### Computed values of density of states near the Fermi level and net spin moment per atom in crystals that contain titanium

The workflow computed density of states near the Fermi level and net spin moment per atom for 6 crystals that contain titanium. It used vdW-DF-C09 as the method and SIESTA as the program. The results are collected in the following table. The crystal structures were relaxed beforehand with PBEsol. The mean atomic mass is fixed by the composition. The calculations play no part in it.

| crystal | DOS within 0.2 eV of the Fermi level (states/eV per atom) | net moment per atom (μB) | mean atomic mass (u) |
|---|---|---|---|
| Ti2CoCu (P4/mmm) | 1.291 | 0.00 | 54.6 |
| TiZnAu6 (P4/mmm) | 0.842 | 0.00 | 161.9 |
| TiFeO3 (R3c) | 0.741 | 0.00 | 30.3 |
| Ti2MnFe (P4/mmm) | 0.667 | 0.13 | 51.6 |
| TiNbCrN3 (P3m1) | 0.404 | 0.37 | 39.1 |
| La2TiCoO6 (Fm-3m) | 0.219 | 0.10 | 48.1 |

In this table, a higher density of states near the Fermi level tends to go with a smaller net spin moment per atom. The tendency has exceptions. Compare Ti2MnFe with La2TiCoO6. The density of states near the Fermi level is 0.667 states/eV per atom for Ti2MnFe and 0.219 states/eV per atom for La2TiCoO6, so it is higher for Ti2MnFe. The net spin moment per atom is 0.13 μB for Ti2MnFe and 0.10 μB for La2TiCoO6, which is larger for Ti2MnFe. Of all crystals in the table, Ti2CoCu has the highest density of states near the Fermi level, with 1.291 states/eV per atom. La2TiCoO6 has the lowest, with 0.219 states/eV per atom.